## Films that contain sulfur and their band gap, ionisation energy and electron affinity

The following table gives band gap, ionisation energy and electron affinity for 10 films that contain sulfur. Each value is a calculated one. The method is PBE, and the program is GPAW. A separate relaxation with PBEsol gave the crystal structures used here.

| crystal | crystal structure | film | band gap (eV) | ionisation energy (eV) | electron affinity (eV) |
|---|---|---|---|---|---|
| Te8S(100) | C2 | 14.7 Å | 0.53 | 4.535 | 4.008 |
| HgS(11-20) | wurtzite | 8.3 Å | 1.01 | 5.699 | 4.686 |
| Hg2SeS(010) | Cm | 6.4 Å | 1.24 | 5.602 | 4.358 |
| LiScS2(11-20) | P-6m2 | 8.7 Å | 1.60 | 5.103 | 3.498 |
| Rb2S3(100) | Cmc2_1 | 7.4 Å | 1.69 | 4.422 | 2.730 |
| MgCd3Se2S2(010) | Cm | 10.5 Å | 1.76 | 5.907 | 4.143 |
| Mg2Zn2Te3S(010) | Cm | 8.5 Å | 2.30 | 5.641 | 3.339 |
| Na2Zn2S3(010) | P2_1/c | 7.1 Å | 2.44 | 4.815 | 2.380 |
| ZnPbS2(010) | Cm | 3.7 Å | 2.56 | 5.402 | 2.847 |
| Na2SO4(001) | Fddd | 15.4 Å | 4.93 | 6.990 | 2.064 |

Crystals with a larger band gap mostly have a smaller electron affinity. An exception is Hg2SeS(010). Its band gap of 1.24 eV is larger than the 0.53 eV of Te8S(100). Its electron affinity of 4.358 eV is larger than the 4.008 eV of Te8S(100). MgCd3Se2S2(010) likewise goes against the tendency when set beside LiScS2(11-20). Its band gap of 1.76 eV exceeds the 1.60 eV of LiScS2(11-20). However, the electron affinity of MgCd3Se2S2(010) is larger: 4.143 eV, against 3.498 eV for LiScS2(11-20). The smallest band gap belongs to Te8S(100) (0.53 eV). The largest belongs to Na2SO4(001) (4.93 eV).